Using VASP 6.6.1 with r2SCAN, I calculated the effective hole mass, band gap, volume per atom and effective electron mass of 9 crystals that contain sodium, and these are the values.

\begin{tabular}{lrrrrr}
\hline
crystal & structure & hole mass (mₑ) & band gap (eV) & volume per atom (Å³) & electron mass (mₑ) \\
\hline
Na2CaSiO4 & I-42m & 4.0 & 4.576 & 12.48 & 0.470 \\
Na2TaNbS6 & R3 & 1.0 & 1.218 & 21.53 & 0.548 \\
Na3BSe3 & C2/c & 1.5 & 2.452 & 23.32 & 1.495 \\
Na2SnBiAsS6 & P3 & 1.0 & 1.160 & 23.93 & 0.454 \\
NaBeAgSnSe4 & I-4 & 1.0 & 0.599 & 25.24 & 0.173 \\
NaInS2 & I-42d & 0.7 & 2.539 & 26.40 & 0.303 \\
NaLiTaNbSe6 & Cm & 0.8 & 1.063 & 34.40 & 0.784 \\
NaLiTaNbSe6 & Amm2 & 0.9 & 1.041 & 34.49 & 0.926 \\
KNaI2 & R-3m & 1.0 & 4.455 & 38.81 & 0.314 \\
\hline
\end{tabular}

Knowing the effective hole mass of a crystal here says little about its effective electron mass. For the 4 crystals that contain selenium, the effective electron mass averages 0.845 mₑ, while the others average 0.418 mₑ. The largest effective electron mass I found is that of Na3BSe3 (1.495 mₑ). The smallest effective electron mass is that of NaBeAgSnSe4 (0.173 mₑ).